# Survey of change in volume per atom, distance to the site's neighbours and substitution energy across oxygen-doped crystals

For 16 oxygen-doped crystals, the change in volume per atom, distance to the site's neighbours and substitution energy were calculated with PBEsol using VASP, and the results are collected in the table below.

```
crystal   crystal structure                                                               defect  change in volume (%)  mean distance to neighbours (Å)  substitution energy (eV)
Cs2BrCl              P4/mmm                                            O-doped, cell of 32 atoms                 0.676                            3.463                      3.12
Re2N               P6_3/mmc                                            O-doped, cell of 24 atoms                 0.877                            2.249                     −0.25
GeN2                   Pa-3                                            O-doped, cell of 24 atoms                 0.866                            1.963                     −0.50
HfMoN2                P-6m2                                            O-doped, cell of 36 atoms                 0.205                            2.248                     −0.73
AlGa2N3                P3m1  O-doped, +4.5% biaxial strain in the (0001) plane, cell of 24 atoms                 0.389                            2.052                     −1.01
ZrMoN2                P-6m2                                            O-doped, cell of 36 atoms                 0.901                            2.398                     −1.20
Al3P2N                 C222                                            O-doped, cell of 24 atoms                 0.459                            2.056                     −1.42
Ti8N5                 P-4m2                                            O-doped, cell of 26 atoms                −0.118                            2.108                     −1.49
Ti8CN3                P-4m2                                            O-doped, cell of 24 atoms                −0.153                            2.079                     −1.55
WC                  WC type  O-doped, −1.5% biaxial strain in the (0001) plane, cell of 36 atoms                 0.028                            2.206                     −1.76
GaInN2                  R3m                                            O-doped, cell of 28 atoms                 0.795                            2.122                     −2.16
Sc2GaN3                Immm                                            O-doped, cell of 30 atoms                −0.016                            2.265                     −2.63
YScAl2N4               R-3m                                            O-doped, cell of 32 atoms                −0.591                            2.263                     −2.72
ZrNb3C4                R-3m                                            O-doped, cell of 32 atoms                 0.104                            2.332                     −2.98
Sc4AlN5                I4/m                                            O-doped, cell of 30 atoms                −0.332                            2.256                     −3.12
Na3N                 P6/mmm                                            O-doped, cell of 32 atoms                −0.389                            2.523                     −4.15
```

In terms of substitution energy, O-doped Cs2BrCl (3.12 eV) and O-doped Na3N (−4.15 eV) mark the two ends of the range. Crystals with a larger change in volume per atom tend, on the whole, to have a higher substitution energy as well.

An exception is O-doped ZrMoN2 compared with O-doped Cs2BrCl: although the change in volume per atom of O-doped ZrMoN2 is larger (0.901 % against 0.676 %), its substitution energy is lower (−1.20 eV against 3.12 eV). Splitting the table, the 3 entries that contain scandium average −2.82 eV in substitution energy, compared with −1.24 eV for the others. Energies are quoted for neutral defects and refer to atoms being exchanged with the pure elements.